### Calculated change in volume per atom, distance to the site's neighbours and substitution energy of vanadium-doped crystals

For 12 vanadium-doped crystals, the change in volume per atom, distance to the site's neighbours and substitution energy given below were calculated with PET-OMat-S in UPET.

```
crystal	crystal structure	defect	change in volume (%)	mean distance to neighbours (Å)	substitution energy (eV)
Nb3Au2	I4/mmm	V-doped, cell of 25 atoms	-0.96	3.0199	0.32
Ti3Al8W	Amm2	V-doped, cell of 36 atoms	-0.67	2.7986	0.74
ZrNi5	F-43m	V-doped, cell of 24 atoms	-2.00	2.7330	1.88
CdSe	wurtzite	V-doped, cell of 36 atoms	-0.82	2.5037	0.99
FeCo	CsCl type	V-doped, cell of 32 atoms	0.40	2.4728	0.00
WB2	P6_3/mmc	V-doped, cell of 48 atoms	-0.58	2.3124	-1.15
HfTaC2	R-3m	V-doped, cell of 28 atoms	-1.04	2.2221	0.94
Hf2TiC3	P-3m1	V-doped, cell of 24 atoms	-1.05	2.1902	0.95
CrW2MoN4	P-3m1	V-doped, cell of 32 atoms	-0.03	2.1262	-1.14
TaSiC2	P3m1	V-doped, cell of 36 atoms	-1.23	2.0002	-0.01
NbWSi3C5	P3m1	V-doped, cell of 40 atoms	-1.18	1.9717	-0.39
Si2GeN4	P2_1/m	V-doped, cell of 28 atoms	2.05	1.8552	1.75
```

Ranked by substitution energy, the crystals show no orderly sequence in distance to the site's neighbours.

Energies are for neutral defects, with the pure elements as the source and sink of exchanged atoms.